Crystals that contain iridium: mean nearest-neighbour distance, elastic constant C12, density and elastic constant C13

Below are 14 crystals that contain iridium with their mean nearest-neighbour distance, elastic constant C12, density and elastic constant C13, each calculated with PET-OMAD-S using UPET.

| crystal | structure | mean nearest-neighbour distance (Å) | C12 (GPa) | density (g/cm³) | C13 (GPa) |
|---|---|---|---|---|---|
| Hg2Ir | P4/mmm | 2.7361 | 32 | 15.740 | 109.97 |
| Lu4Ag2AuIr | R-3m | 2.9295 | 78 | 13.199 | 70.31 |
| Al6Cu3Ir | P3m1 | 2.4599 | 84 | 6.097 | 54.38 |
| Sc2Ir | I4/mcm | 2.7507 | 97 | 8.025 | 60.24 |
| MgIrAs2 | R3m | 2.4124 | 108 | 6.564 | 56.24 |
| ZrIrSi3 | I4mm | 2.4284 | 134 | 7.726 | 124.07 |
| PdIrGe | P4/nmm | 2.4126 | 137 | 13.369 | 165.06 |
| Al6RhIr | P-6m2 | 2.6771 | 152 | 6.654 | 98.09 |
| TaIr | P4/mmm | 2.7833 | 161 | 19.847 | 204.78 |
| Al3Cu3Ir2 | P-6m2 | 2.4452 | 174 | 9.521 | 80.60 |
| NbRhIr2 | P4/mmm | 2.7372 | 187 | 16.608 | 189.06 |
| TaRh2Ir | P4/mmm | 2.7257 | 201 | 16.763 | 191.94 |
| Ga2CuIr | P4/mmm | 2.5962 | 202 | 12.156 | 151.74 |
| TiIr3 | I4/mmm | 2.7039 | 231 | 18.370 | 198.56 |

TaIr has the highest elastic constant C13 in the table (204.78 GPa), and Al6Cu3Ir has the lowest (54.38 GPa). Crystals with a higher density mostly have a higher elastic constant C13. Lu4Ag2AuIr runs against this: its density is higher than that of ZrIrSi3 (13.199 g/cm³ against 7.726 g/cm³), but its elastic constant C13 is lower (70.31 GPa against 124.07 GPa). Likewise, Hg2Ir has a higher density than Ga2CuIr (15.740 g/cm³ against 12.156 g/cm³), while its elastic constant C13 is lower: 109.97 GPa against 151.74 GPa.